We compute the band gap, effective electron mass and formation energy of 8 crystals that contain zinc with r2SCAN-L, using VASP, and collect the results in the table.

| crystal | band gap (eV) | electron mass (mₑ) | formation energy (eV/atom) |
|---|---|---|---|
| Zn3TeS2 (P3m1) | 0.58 | 0.161 | -0.743 |
| MgZnGe2As4 (I-4) | 0.59 | 0.056 | -0.260 |
| CaZnO2 (P-4m2) | 1.39 | 0.280 | -2.219 |
| Zn4CdSe3S2 (I-4m2) | 1.52 | 0.139 | -0.816 |
| ZnAlCdAgS4 (I-4) | 1.86 | 0.211 | -0.883 |
| Zn2AlAgS4 (I-42m) | 2.17 | 0.219 | -0.913 |
| HfZn2SnO6 (R3) | 2.65 | 0.312 | -2.213 |
| ZnBeS2 (I-42d) | 3.45 | 0.412 | -1.057 |

Of all entries, ZnBeS2 has the largest effective electron mass, at 0.412 mₑ, and MgZnGe2As4 has the smallest, at 0.056 mₑ. Where the effective electron mass is larger, the formation energy is usually lower. ZnBeS2 and CaZnO2 run against this tendency: ZnBeS2 has the larger effective electron mass of the two (0.412 mₑ against 0.280 mₑ), yet its formation energy, -1.057 eV/atom, is higher than that of CaZnO2, -2.219 eV/atom.